For each of 11 crystals that contain nickel, the basal-plane product of resistivity and mean free path and basal-plane Drude plasma energy were calculated with r2SCAN in the unnamed plane-wave code and entered in the table below.

| crystal | structure | basal-plane product of resistivity and mean free path (×10⁻¹⁶ Ω m²) | basal-plane Drude plasma energy (eV) |
|---|---|---|---|
| NiCuSn2 | P-3m1 | 8.592 | 7.7 |
| In2Ni3Sb | P6/mmm | 12.602 | 4.3 |
| TiAl3Ni2 | P4/mmm | 10.046 | 4.7 |
| NiCu3 | P-6m2 | 6.140 | 6.9 |
| LaNi2P2 | I4/mmm | 17.228 | 3.9 |
| NbAl3Ni2 | P4/mmm | 12.896 | 4.8 |
| In2Ni3Pd | P-6m2 | 10.681 | 4.0 |
| Al3Ni2Ru | P-3m1 | 10.775 | 5.1 |
| GaNiCu | P3m1 | 8.573 | 5.6 |
| HfNiRuSi2 | I-4m2 | 16.243 | 4.0 |
| In2Ni3Cu | P-6m2 | 17.118 | 3.7 |

On the whole, the basal-plane product of resistivity and mean free path is smaller where the basal-plane Drude plasma energy is higher. An exception is NbAl3Ni2: its basal-plane Drude plasma energy is higher than that of In2Ni3Pd (4.8 eV against 4.0 eV), yet its basal-plane product of resistivity and mean free path is larger (12.896 ×10⁻¹⁶ Ω m² against 10.681 ×10⁻¹⁶ Ω m²). LaNi2P2 shows the largest basal-plane product of resistivity and mean free path in the table (17.228 ×10⁻¹⁶ Ω m²), NiCu3 the smallest (6.140 ×10⁻¹⁶ Ω m²).